### Computed band gaps for crystals that contain silicon

The values in the table below are the band gaps of 13 crystals that contain silicon, calculated with TASK using GPAW 26.7.0. I should add that the structures used here had already been relaxed with PBE. I included the mean atomic mass, though it comes from the formula alone and not from the calculations.

\begin{tabular}{lrr}
\hline
crystal & mean atomic mass (u) & band gap (eV) \\
\hline
Si4Ge6SnPb (C2) & 72.8 & 0.355 \\
Cr2MoSi6 (C222) & 40.9 & 0.430 \\
SiGe3 (P3m1) & 61.5 & 0.863 \\
SrSc2Si2 (P4mm) & 46.7 & 0.898 \\
TiNiSi (half-Heusler) & 44.9 & 0.969 \\
ZnSiN2 (R3m) & 30.4 & 1.632 \\
ZrPtSi (half-Heusler) & 104.8 & 1.632 \\
Si3SnC4 (P3m1) & 31.4 & 1.756 \\
SiGeS4 (P2\_1) & 38.2 & 2.525 \\
SnSiO4 (Pmn2\_1) & 35.1 & 3.350 \\
SnSiO4 (Cmmm) & 35.1 & 3.541 \\
HfSi2SnO8 (P-1) & 40.1 & 4.200 \\
Si3SnO8 (C2/m) & 27.6 & 4.992 \\
\hline
\end{tabular}

The largest band gap belongs to Si3SnO8 and the smallest band gap belongs to Si4Ge6SnPb, with values of 4.992 eV and 0.355 eV. The band gap and the mean atomic mass broadly run against each other here, so that a larger band gap usually comes with a lower mean atomic mass. Not every pair fits, though. HfSi2SnO8 has a band gap of 4.200 eV and ZnSiN2 one of 1.632 eV, so HfSi2SnO8 is the one with the larger band gap, and still its mean atomic mass of 40.1 u is higher than the 30.4 u of ZnSiN2.